**Films with (001) faces that contain selenium and their calculated electron affinity and ionisation energy**

This table gathers calculated values of the electron affinity and ionisation energy for 16 films with (001) faces that contain selenium. All of them come from HSE06 calculations run in VASP 6.6.1. These calculations start from structures relaxed in a preceding step with PBEsol.

```
crystal,crystal structure,film,electron affinity (eV),ionisation energy (eV)
Ba2PbSe3(001),–,"9 Å, Ba at the surface",2.238,4.1
Sr2PbSe3(001),–,"9 Å, Sr at the surface",2.670,4.5
Pb3SeS2(001),Immm,12.7 Å,3.316,4.8
PbSe(001),rock salt,12.3 Å,3.332,4.7
SnSe(001),rock salt,17.8 Å,3.698,4.1
HfTiSeO3(001),–,"7 Å, Se at the surface",4.315,6.5
Zn3W3Se4O8(001),–,"7 Å, Se at the surface",4.466,5.2
Os3Se4S2(001),–,"9 Å, S at the surface",4.527,5.4
Hf3Se2O4(001),–,"8 Å, Se at the surface",4.531,6.3
Ti2SeO3(001),–,"9 Å, Se at the surface",4.540,7.3
Mg2PbSe3(001),–,"9 Å, Mg at the surface",4.562,5.5
Ti3SeO5(001),–,"14 Å, Se at the surface",4.613,7.3
Zr3Se2O4(001),–,"8 Å, Se at the surface",4.704,6.3
Sc2SnSe2O3(001),–,"10 Å, Se at the surface",5.085,5.8
Ge3Sn3Se4O8(001),–,"8 Å, Se at the surface",5.136,5.9
Ti3Se2O4(001),–,"7 Å, Se at the surface",5.189,6.7
```

For the 4 entries that contain titanium, the ionisation energy averages 7.0 eV, compared with 5.2 eV for all other entries. The two properties tend to move together: where the ionisation energy is higher, the electron affinity is usually larger too. One exception is HfTiSeO3(001) compared with Mg2PbSe3(001). Although the ionisation energy of HfTiSeO3(001) is higher, at 6.5 eV against 5.5 eV, its electron affinity of 4.315 eV is smaller than the 4.562 eV of Mg2PbSe3(001). Another case that does not follow the tendency involves Ti2SeO3(001) and Ge3Sn3Se4O8(001). The ionisation energy of Ti2SeO3(001) is higher (7.3 eV against 5.9 eV), but its electron affinity of 4.540 eV is smaller than that of Ge3Sn3Se4O8(001), which is 5.136 eV.